Calculations with r2SCAN in the unnamed plane-wave code have now been completed for 10 sulfur-doped crystals that contain nitrogen, and the table presents the resulting substitution energy and density of states near the Fermi level.

```
crystal    crystal structure                     defect  substitution energy (eV)  DOS within 0.4 eV of the Fermi level (states/eV per atom)
ZrNbN2                 P-6m2  S-doped, cell of 36 atoms                      2.69                                                      0.375
Ca2InN                  Cmcm  S-doped, cell of 32 atoms                     −2.39                                                      0.220
Nb2CN                   Imm2  S-doped, cell of 32 atoms                      0.93                                                      0.459
Zr6CN3                    R3  S-doped, cell of 30 atoms                      0.78                                                      0.495
TiTaCN                   R3m  S-doped, cell of 28 atoms                      1.61                                                      0.375
Zr8CN7                  C2/m  S-doped, cell of 32 atoms                      2.00                                                      0.290
Ti6C5N                  C2/m  S-doped, cell of 36 atoms                      0.13                                                      0.227
Hf3TiC2N2               P4mm  S-doped, cell of 32 atoms                      1.21                                                      0.198
HfTi7N4                 Amm2  S-doped, cell of 24 atoms                      1.81                                                      0.477
TaNbN2                 P-6m2  S-doped, cell of 48 atoms                      3.52                                                      0.160
```

Among all entries, the density of states near the Fermi level is highest for S-doped Zr6CN3, with 0.495 states/eV per atom, and lowest for S-doped TaNbN2, with 0.160 states/eV per atom. For these crystals, substitution energy and density of states near the Fermi level appear to vary independently of each other.

All defects considered are neutral. Their energies are given for atoms exchanged with the pure elements.